We calculated the density and volume per atom for 7 crystals of space group P4/nmm using rVV10 in Quantum ESPRESSO, and the results are gathered in the table.

| crystal | density (g/cm³) | volume per atom (Å³) |
|---|---|---|
| SiSnTe | 5.718 | 26.6 |
| ZnO | 4.900 | 13.8 |
| Pb2SeS | 7.564 | 28.8 |
| MgSnS2 | 3.239 | 26.5 |
| PbO | 9.009 | 20.6 |
| ZrAg | 8.049 | 20.5 |
| SnO | 6.039 | 18.5 |

Of all entries, Pb2SeS has the largest volume per atom (28.8 Å³) and ZnO has the smallest volume per atom (13.8 Å³). If you sort the entries by density, the volume per atom does not follow any clear pattern. Mean atomic mass in u, divided by volume per atom in Å³, and multiplied by 1.6605: that is the density in g/cm³.